# Table of substitution energy, distance to the site's neighbours, maximum gap near the Fermi level and maximum atomic spin moment for point defects in crystals that contain nitrogen

For 9 point defects in crystals that contain nitrogen, the substitution energy, distance to the site's neighbours, maximum gap near the Fermi level and maximum atomic spin moment were calculated with r2SCAN, using VASP 6.6.1, and are given below.

<table>
<tr><th>crystal</th><th>crystal structure</th><th>defect</th><th>substitution energy (eV)</th><th>mean distance to neighbours (Å)</th><th>max. gap near the Fermi level (eV)</th><th>max. spin moment of an atom (μB)</th></tr>
<tr><td>ScInN2</td><td>P2/m</td><td>C-doped, cell of 24 atoms</td><td>3.5</td><td>2.32</td><td>1.3</td><td>0.26</td></tr>
<tr><td>SiGe3Sn2N8</td><td>Pm</td><td>Sb-doped, cell of 28 atoms</td><td>2.0</td><td>2.06</td><td>0.5</td><td>0.26</td></tr>
<tr><td>Al5BN6</td><td>R3</td><td>Ge-doped, cell of 48 atoms</td><td>3.3</td><td>2.04</td><td>2.9</td><td>0.24</td></tr>
<tr><td>Zr3Ge3N8</td><td>C2</td><td>Ga-doped, cell of 28 atoms</td><td>0.5</td><td>2.02</td><td>1.9</td><td>0.20</td></tr>
<tr><td>BN</td><td>–</td><td>Sn-doped, sheet, cell of 32 atoms</td><td>6.1</td><td>2.01</td><td>3.8</td><td>0.29</td></tr>
<tr><td>GaN</td><td>zinc blende</td><td>Mn-doped, cell of 32 atoms</td><td>1.5</td><td>1.98</td><td>1.1</td><td>3.72</td></tr>
<tr><td>GeSnN2</td><td>Ima2</td><td>Al-doped, cell of 32 atoms</td><td>-1.0</td><td>1.92</td><td>0.3</td><td>0.22</td></tr>
<tr><td>Si3Ge3N8</td><td>R3</td><td>Ga-doped, cell of 28 atoms</td><td>0.8</td><td>1.89</td><td>3.4</td><td>0.13</td></tr>
<tr><td>Li3BN2</td><td>P4_2/mnm</td><td>Zn-doped, cell of 24 atoms</td><td>5.4</td><td>1.75</td><td>2.6</td><td>0.28</td></tr>
</table>

The largest maximum atomic spin moment in the table, 3.72 μB, was found for Mn-doped GaN. The smallest, 0.13 μB, was found for Ga-doped Si3Ge3N8. In most cases, a higher substitution energy went with a larger maximum atomic spin moment. C-doped ScInN2 and Mn-doped GaN went against this. With a substitution energy of 3.5 eV, C-doped ScInN2 exceeded Mn-doped GaN, at 1.5 eV, yet the maximum atomic spin moment of C-doped ScInN2 was 0.26 μB and thus smaller than the 3.72 μB of Mn-doped GaN.